The table gives the band gap, maximum zone-centre phonon frequency without LO shift and lattice parameter a calculated for 8 crystals of space group P-4m2. The calculations were performed with GPAW at the WC level.

```
crystal  band gap (eV)  max. phonon at Γ, no LO shift (cm⁻¹)  a (Å)
LiInSe2          1.160                                   356  4.132
KInSe2           0.809                                   218  4.189
Al2SbAs          0.643                                   356  4.186
GaAlSb2          0.420                                   324  4.341
Cd2TeSe          0.393                                   170  4.445
GaBP2            0.188                                   670  3.486
InCuSe2          0.000                                   208  4.104
InAgSe2          0.000                                   205  4.206
```

On the whole, crystals with a higher maximum zone-centre phonon frequency without LO shift are found to have a smaller lattice parameter a. A deviation is observed for Al2SbAs compared with InCuSe2. Its maximum zone-centre phonon frequency without LO shift is higher (356 cm⁻¹ against 208 cm⁻¹), but its lattice parameter a (4.186 Å) is larger than that of InCuSe2 (4.104 Å).

The highest maximum zone-centre phonon frequency without LO shift in the table is found for GaBP2 (670 cm⁻¹), and the lowest for Cd2TeSe (170 cm⁻¹). The mean maximum zone-centre phonon frequency without LO shift amounts to 231 cm⁻¹ for the 5 crystals that contain selenium and to 450 cm⁻¹ for the others.

Band gaps calculated with WC are usually smaller than measured ones.